The table holds maximum gap near the Fermi level and substitution energy for 6 platinum-doped crystals that contain oxygen. The values come from PBEsol calculations run in VASP 6.6.1.

| crystal | crystal structure | defect | max. gap near the Fermi level (eV) | substitution energy (eV) |
|---|---|---|---|---|
| Al2O3 | R-3c | Pt-doped, cell of 40 atoms | 2.427 | 9.05 |
| ZrO2 | P4_2/nmc | Pt-doped, cell of 48 atoms | 2.280 | 10.08 |
| LiNbO3 | R3c | Pt-doped, cell of 40 atoms | 1.700 | 9.06 |
| LiMgVO4 | Cmcm | Pt-doped, cell of 28 atoms | 1.499 | 5.90 |
| LiZn3SbO6 | R-3c | Pt-doped, cell of 44 atoms | 1.014 | 6.34 |
| Rh2O3 | R-3c | Pt-doped, cell of 40 atoms | 0.476 | 1.86 |

The largest maximum gap near the Fermi level in the table belongs to Pt-doped Al2O3 (2.427 eV), the smallest to Pt-doped Rh2O3 (0.476 eV). On the whole, sorting by maximum gap near the Fermi level also sorts by substitution energy, with some departures. Pt-doped Al2O3 goes against this: its maximum gap near the Fermi level is larger than that of Pt-doped ZrO2 (2.427 eV against 2.280 eV), yet its substitution energy is lower (9.05 eV against 10.08 eV). Defect energies: neutral defects, with atoms exchanged with the pure elements.